The values in this table are calculated density of states near the Fermi level, Fermi velocity and mean nearest-neighbour distance for 16 crystals with the bcc structure, obtained with AM05 as implemented in Quantum ESPRESSO 7.5.

```
crystal  DOS within 0.2 eV of the Fermi level (states/eV per atom)  mean Fermi velocity (×10⁵ m/s)  mean nearest-neighbour distance (Å)
Ni                                                           1.745                           2.524                                 2.38
Co                                                           1.484                           3.192                                 2.39
Ir                                                           1.931                           3.565                                 2.66
Ru                                                           1.895                           3.762                                 2.61
Fe                                                           0.931                           4.065                                 2.41
Nb                                                           1.462                           5.797                                 2.83
Ta                                                           1.295                           6.158                                 2.84
Pt                                                           0.948                           6.867                                 2.70
Rb                                                           0.901                           7.409                                 4.92
Li                                                           0.481                           8.409                                 2.99
Na                                                           0.466                          10.571                                 3.64
Cu                                                           0.308                          10.755                                 2.45
Ag                                                           0.280                          13.687                                 2.79
Bi                                                           0.640                          13.831                                 3.39
Sb                                                           0.596                          14.670                                 3.22
As                                                           0.512                          15.132                                 2.86
```

Rb has the largest mean nearest-neighbour distance, 4.92 Å, while Ni has the smallest, 2.38 Å. Across the table, the mean nearest-neighbour distance tends to be larger in crystals whose Fermi velocity is higher. Cu and Nb go against this tendency. The Fermi velocity of Cu is higher (10.755 ×10⁵ m/s against 5.797 ×10⁵ m/s), yet its mean nearest-neighbour distance is smaller: 2.45 Å against 2.83 Å. Na and Cu have nearly the same Fermi velocity, 10.571 ×10⁵ m/s and 10.755 ×10⁵ m/s, but clearly different mean nearest-neighbour distances, 3.64 Å and 2.45 Å.